The table lists the effective hole mass, Young's modulus and electronic permittivity of 9 crystals of three elements, calculated with PBEsol in VASP 6.6.1.

| crystal | hole mass (mₑ) | Young's modulus (GPa) | electronic relative permittivity |
|---|---|---|---|
| LuBSe3 (R-3c) | 0.45 | 64.25 | 7.4 |
| Sr3PbF8 (Pm-3m) | 2.53 | 82.80 | 2.6 |
| CaPbO2 (P-6m2) | 0.72 | 92.65 | 6.5 |
| Al6AsP5 (P3m1) | 0.38 | 114.05 | 8.5 |
| GaAlP2 (Pmn2_1) | 0.27 | 121.03 | 9.4 |
| NbAlO4 (I-4m2) | 2.56 | 179.73 | 5.0 |
| ZnBe3O4 (Amm2) | 1.32 | 210.13 | 3.4 |
| ZrSi3C4 (Amm2) | 1.25 | 217.68 | 10.9 |
| Si4PbC5 (I-4) | 0.49 | 361.66 | 8.6 |

The electronic permittivity ranges from 2.6 for Sr3PbF8 to 10.9 for ZrSi3C4. In most cases, the crystals with the larger effective hole mass have the lower electronic permittivity.

Compare ZrSi3C4 with LuBSe3: effective hole mass 1.25 mₑ against 0.45 mₑ, electronic permittivity 10.9 against 7.4. The effective hole mass of ZrSi3C4 is larger, and still its electronic permittivity is higher. Averaged over the 3 crystals that contain oxygen, the electronic permittivity is 5.0, against 7.9 for the others.